### Computed net spin moment per atom and formation energy for selected crystals that contain chromium

For this exercise, the net spin moment per atom and formation energy of 9 crystals that contain chromium were calculated with PBE, using VASP, and collected in the table below. The mean atomic mass needed no calculation of the kind described above, since it followed from the formula alone.

| crystal | structure | net moment per atom (μB) | mean atomic mass (u) | formation energy (eV/atom) |
|---|---|---|---|---|
| Hf3Cr2Ga3 | P6_3/mcm | 0.00 | 106.08 | -0.285 |
| CrCo2ReP2 | Pmn2_1 | 0.49 | 69.67 | -0.471 |
| Mg2CrAg5C2 | P4/mbm | 0.00 | 66.40 | 0.772 |
| Ti11Cr2In3 | Pmm2 | 0.09 | 60.94 | 0.015 |
| Cr3Ga4Ni9 | Pm-3m | 0.71 | 60.19 | -0.165 |
| YCr3Fe9 | Imm2 | 0.98 | 57.50 | -0.002 |
| ScCr6AlGe5 | P-6m2 | 0.00 | 57.47 | -0.207 |
| Cr3PC | Cmcm | 0.00 | 39.79 | -0.266 |
| CrAl12Fe | Amm2 | 0.00 | 30.83 | -0.147 |

Comparing the columns for mean atomic mass and formation energy revealed no clear tendency in either direction. In this set, the formation energy ranged from -0.471 eV/atom for CrCo2ReP2 to 0.772 eV/atom for Mg2CrAg5C2.